# Density of states near the Fermi level, formation energy and mean nearest-neighbour distance of crystals of two elements

Listed here are 10 crystals of two elements with their density of states near the Fermi level, formation energy and mean nearest-neighbour distance, calculated at the r2SCAN+rVV10 level using VASP 6.6.1.

```
crystal  structure  DOS within 0.2 eV of the Fermi level (states/eV per atom)  formation energy (eV/atom)  mean nearest-neighbour distance (Å)
Y4Te3         R-3m                                                       0.59                      -1.308                                 3.06
HfAl3       I4/mmm                                                       0.30                      -0.423                                 2.77
TaAl3       I4/mmm                                                       0.13                      -0.368                                 2.71
ThAl          Cmcm                                                       0.94                      -0.360                                 2.90
HgCl     CsCl type                                                       0.88                      -0.259                                 3.10
GeS      NiAs type                                                       0.12                      -0.125                                 2.72
LaCu     CsCl type                                                       0.78                      -0.107                                 3.14
Ta3Sb2        R-3m                                                       0.54                      -0.080                                 2.86
Ge3Sn         P3m1                                                       0.05                       0.069                                 2.51
Nb4Te3        R-3m                                                       0.93                       0.069                                 2.79
```

Where one crystal has a higher density of states near the Fermi level than another, its mean nearest-neighbour distance is in most cases larger too. Compared with LaCu, ThAl has a higher density of states near the Fermi level, 0.94 states/eV per atom against 0.78 states/eV per atom. Its mean nearest-neighbour distance, however, is smaller: 2.90 Å for ThAl and 3.14 Å for LaCu.